For 10 crystals that contain mercury, the table gives the effective hole mass, minimum direct gap and density as obtained from LDA calculations carried out with VASP. With LDA, calculated volumes usually come out slightly too small, and the densities correspondingly slightly too high.

```
crystal	hole mass (mₑ)	minimum direct gap (eV)	density (g/cm³)
MgZn3HgS5 (R3m)	0.453	0.9	4.72
Mg3Cd4HgTe8 (Pm)	0.208	0.8	5.49
ZnCdHgS3 (Imm2)	0.186	0.6	5.87
MgCd2HgSe4 (I-42m)	0.168	0.6	5.88
Zn3BeHg3S7 (R3m)	0.207	0.3	5.99
MgZn3Hg2Se6 (P31m)	0.168	0.5	6.24
CsHgSbSe3 (Cmc2_1)	0.444	1.0	6.44
Zn5CdHg2Te8 (Pm)	0.119	0.5	6.58
HgPbS2 (R3m)	0.631	0.8	6.80
ZnHgF4 (Cmmm)	2.343	1.1	7.01
```

The density ranges from 4.72 g/cm³ for MgZn3HgS5 to 7.01 g/cm³ for ZnHgF4. Knowing the effective hole mass of a crystal in this table tells us little about its density. If we separate the 4 crystals that contain magnesium from the others, their mean density is 5.58 g/cm³ against 6.45 g/cm³.